Crystals that contain phosphorus: mean nearest-neighbour distance and density

Calculations with PET-OMat-S, performed in UPET, provide the mean nearest-neighbour distance and density of the 14 crystals that contain phosphorus tabulated below. No calculation is involved in the mean atomic mass, which is fixed by the chemical formula. It should be kept in mind that not every crystal considered here is known to be synthesisable. Some exist only as calculated structures.

```
crystal              mean atomic mass (u)  mean nearest-neighbour distance (Å)  density (g/cm³)
K4P3 (Cmcm)                          35.6                               2.8568              1.9
B3PN2 (P3m1)                         15.2                               1.6281              3.3
B4SbP3 (P-43m)                       32.2                               2.0307              4.0
AlGaIn2As2P2 (Pm)                    67.3                               2.4663              4.5
AlGaIn3As3P2 (Cm)                    72.8                               2.4992              4.7
ZnSnAsP (R3m)                        72.5                               2.4934              4.9
CaAgP (P-62m)                        59.6                               2.7743              4.9
Ga5InSb5P (Pmm2)                     91.9                               2.6487              5.2
Ga4In8Sb10PN (P3m1)                 102.5                               2.6606              5.3
Zn2CdSbP (P4mm)                      79.2                               2.6540              5.6
AlPbP (P3m1)                         88.4                               2.5231              5.6
TmP (rock salt)                     100.0                               2.7939              7.6
Ni2BiAsP2 (P2_1)                     77.2                               2.3407              7.7
Pt3P (I-4)                          154.1                               2.3790             16.4
```

In general, the mean atomic mass is higher where the density is higher. The trend does not hold for all pairs. The density of Ni2BiAsP2 is higher than that of Ga4In8Sb10PN (7.7 g/cm³ against 5.3 g/cm³), but its mean atomic mass is lower (77.2 u against 102.5 u). Ga4In8Sb10PN has the heavier atoms, yet it is less dense than Ni2BiAsP2. Its atoms take up more room (31.83 Å³ against 16.63 Å³ per atom), and that accounts for the difference in density. Among the entries, Pt3P has the highest density, at 16.4 g/cm³, and K4P3 has the lowest density, at 1.9 g/cm³.